Here we look at 6 crystals of space group Fm-3m. For each one, the Poisson's ratio, entropy at 298 K, shear modulus and Debye temperature were computed with PBEsol, using VASP 6.6.1, and the results are collected in the table.

```
crystal    Poisson's ratio  entropy at 298 K (J/(K·mol of atoms))  shear modulus (GPa)  elastic Debye temperature (K)
Ba2TiSnO6            0.241                                   22.8                103.5                            546
Sr2FeH6              0.235                                   13.3                 35.2                            441
Cr3Mo                0.306                                   24.3                123.3                            549
Sr6SnPbO2            0.182                                   39.9                 38.5                            290
Ca2FeH6              0.205                                   10.7                 47.1                            638
Mg2FeH6              0.194                                    9.9                 65.2                            813
```

In this table, Debye temperature and entropy at 298 K tend to pull against each other, with a higher Debye temperature in most cases pairing with a lower entropy at 298 K. Not every pair follows this rule. Cr3Mo has a higher Debye temperature than Sr2FeH6 (549 K against 441 K), yet its entropy at 298 K is higher: 24.3 J/(K·mol of atoms) against 13.3 J/(K·mol of atoms). In Mg2FeH6 9.9 J/(K·mol of atoms), Ca2FeH6 10.7 J/(K·mol of atoms), Sr2FeH6 13.3 J/(K·mol of atoms), a single element is replaced by the next one down its group each time, and the entropy at 298 K goes up with each replacement. If we take only the crystals that contain hydrogen, there are 3 of them, and their mean entropy at 298 K is 11.3 J/(K·mol of atoms). The remaining ones come to 29.0 J/(K·mol of atoms). For entropy at 298 K, the table runs from 9.9 J/(K·mol of atoms) for Mg2FeH6 up to 39.9 J/(K·mol of atoms) for Sr6SnPbO2.